**Table of Poisson's ratio and bulk modulus for crystals that contain aluminium**

Calculations with MACE-MPA-0 in MACE gave the Poisson's ratio and bulk modulus shown below for 9 crystals that contain aluminium. The mean atomic mass is not a calculated result. It follows from the chemical formula.

```json
[
  {"crystal": "AlPt2Mo", "structure": "Pmm2", "Poisson's ratio": 0.3499, "bulk modulus (GPa)": 246, "mean atomic mass (u)": 128.3},
  {"crystal": "Al3InSb4", "structure": "Pmm2", "Poisson's ratio": 0.2998, "bulk modulus (GPa)": 49, "mean atomic mass (u)": 85.4},
  {"crystal": "AlGaIn3As2P3", "structure": "Pm", "Poisson's ratio": 0.3118, "bulk modulus (GPa)": 66, "mean atomic mass (u)": 68.4},
  {"crystal": "Ti4AlAsC2", "structure": "P-6m2", "Poisson's ratio": 0.2558, "bulk modulus (GPa)": 152, "mean atomic mass (u)": 39.7},
  {"crystal": "AlFeBi2O6", "structure": "P4/mmm", "Poisson's ratio": 0.2299, "bulk modulus (GPa)": 134, "mean atomic mass (u)": 59.7},
  {"crystal": "AlN", "structure": "NiAs type", "Poisson's ratio": 0.1699, "bulk modulus (GPa)": 274, "mean atomic mass (u)": 20.5},
  {"crystal": "MnAlNiSi", "structure": "F-43m", "Poisson's ratio": 0.3098, "bulk modulus (GPa)": 143, "mean atomic mass (u)": 42.2},
  {"crystal": "AlGa3GeSb2Te", "structure": "Cm", "Poisson's ratio": 0.2900, "bulk modulus (GPa)": 48, "mean atomic mass (u)": 85.0},
  {"crystal": "Al4Sb2AsP", "structure": "I-4", "Poisson's ratio": 0.2898, "bulk modulus (GPa)": 66, "mean atomic mass (u)": 57.2}
]
```

AlPt2Mo has the highest Poisson's ratio in the table, 0.3499, and AlN the lowest, 0.1699. Crystals with a higher mean atomic mass mostly have a higher Poisson's ratio as well. The tendency does not hold for Al3InSb4 and AlGaIn3As2P3. Although Al3InSb4 has the higher mean atomic mass, 85.4 u against 68.4 u, its Poisson's ratio of 0.2998 is lower than the 0.3118 of AlGaIn3As2P3.